For 13 crystals that contain silicon I computed the longitudinal speed of sound, elastic constant C44 and elastic constant C12 using SevenNet-0 as implemented in SevenNet. The values are collected below.

| crystal | structure | longitudinal speed of sound (km/s) | C44 (GPa) | C12 (GPa) |
|---|---|---|---|---|
| CoSi2 | fluorite | 5.84 | 20.49 | 148.2 |
| SnSiO4 | I-4 | 3.55 | 15.57 | -10.9 |
| Si2PbN4 | I-42d | 6.04 | 85.59 | 109.7 |
| HfZn2SiO6 | R3 | 7.05 | 92.81 | 188.0 |
| TaSiC2 | P-4m2 | 5.30 | 58.04 | 63.3 |
| TaSiC2 | P6_3mc | 6.08 | 54.79 | 137.5 |
| ZrCo6Si3Ge3 | P-6m2 | 6.18 | 48.73 | 156.8 |
| Si9Ge | R3m | 7.62 | 42.55 | 61.4 |
| Si7GeC8 | R3m | 10.07 | 102.18 | 127.2 |
| NbSi7C8 | P3m1 | 9.72 | 85.86 | 138.0 |
| LiCo2Si | Heusler | 6.42 | 95.53 | 141.5 |
| CoRuSiGe | P4mm | 5.05 | 10.07 | 149.3 |
| TiMoSi | P-62m | 6.07 | 58.09 | 170.4 |

On the whole, the elastic constant C44 is higher where the longitudinal speed of sound is higher. An exception I find is Si9Ge, whose longitudinal speed of sound (7.62 km/s) is higher than that of Si2PbN4 (6.04 km/s) while its elastic constant C44 (42.55 GPa) is lower than that of Si2PbN4 (85.59 GPa). Whether all of these crystals can be made is not something these calculations show. Some of them have only been proposed on paper.